Table of elastic constant C11, band gap, Young's modulus and bulk modulus for crystals with the cubic perovskite structure

Below are 12 crystals with the cubic perovskite structure with their elastic constant C11, band gap, Young's modulus and bulk modulus. I computed every value in VASP at the LDA level.

| crystal | C11 (GPa) | band gap (eV) | Young's modulus (GPa) | bulk modulus (GPa) |
|---|---|---|---|---|
| YAlO3 | 435.94 | 2.802 | 385.8 | 231.3 |
| CaTiO3 | 401.36 | 1.823 | 295.2 | 205.0 |
| BaFeO3 | 294.85 | 0.000 | 275.6 | 181.8 |
| TiSnO3 | 348.66 | 0.898 | 254.1 | 205.0 |
| SrSnO3 | 338.90 | 1.622 | 250.3 | 174.0 |
| SrZrO3 | 371.73 | 3.286 | 249.4 | 176.4 |
| ZrSnO3 | 354.67 | 1.692 | 209.4 | 181.0 |
| MgSnO3 | 340.05 | 0.981 | 197.6 | 178.8 |
| BaPbO3 | 253.76 | 0.000 | 181.8 | 128.5 |
| TiBiO3 | 338.79 | 0.000 | 135.3 | 207.4 |
| SrGeS3 | 140.93 | 0.000 | 85.8 | 73.2 |
| NaMoSe3 | 129.83 | 0.000 | 64.1 | 79.5 |

SrSnO3 and TiBiO3 show how far apart the band gap can be at nearly equal elastic constant C11: 338.90 GPa and 338.79 GPa for the elastic constant C11, 1.622 eV and 0.000 eV for the band gap. Most crystals with a higher elastic constant C11 also come out with a larger band gap. Compare TiSnO3 with SrSnO3. With 348.66 GPa against 338.90 GPa, TiSnO3 has a higher elastic constant C11, yet its band gap of 0.898 eV is smaller than the 1.622 eV of SrSnO3.

Measured band gaps are usually larger than those calculated with LDA.